Point defects in crystals that contain silicon and their maximum atomic spin moment and gap between filled and empty levels

Calculations with PBEsol in CP2K provided the maximum atomic spin moment and gap between filled and empty levels for the 6 point defects in crystals that contain silicon in the following table. All calculations use structures relaxed beforehand with PBE.

| crystal | crystal structure | defect | max. spin moment of an atom (μB) | gap between filled and empty levels (eV) |
|---|---|---|---|---|
| Cr2SiO4 | Fddd | B-doped, cell of 28 atoms | 3.926 | 0.55 |
| TaInSi2O8 | I-4m2 | Ti-doped, cell of 48 atoms | 0.928 | 0.17 |
| TiSiO4 | I-4 | Ti vacancy, cell of 23 atoms | 0.896 | 0.46 |
| SnSiO4 | C222_1 | H interstitial, cell of 25 atoms | 0.776 | 0.44 |
| TiSi2O6 | C222 | Sb-doped, cell of 36 atoms | 0.501 | 0.43 |
| Si3N4 | P6_3/m | N interstitial, cell of 29 atoms | 0.462 | 0.65 |

No clear connection between gap between filled and empty levels and maximum atomic spin moment appears in these data. The gap between filled and empty levels ranges from 0.17 eV for Ti-doped TaInSi2O8 to 0.65 eV for the N interstitial in Si3N4.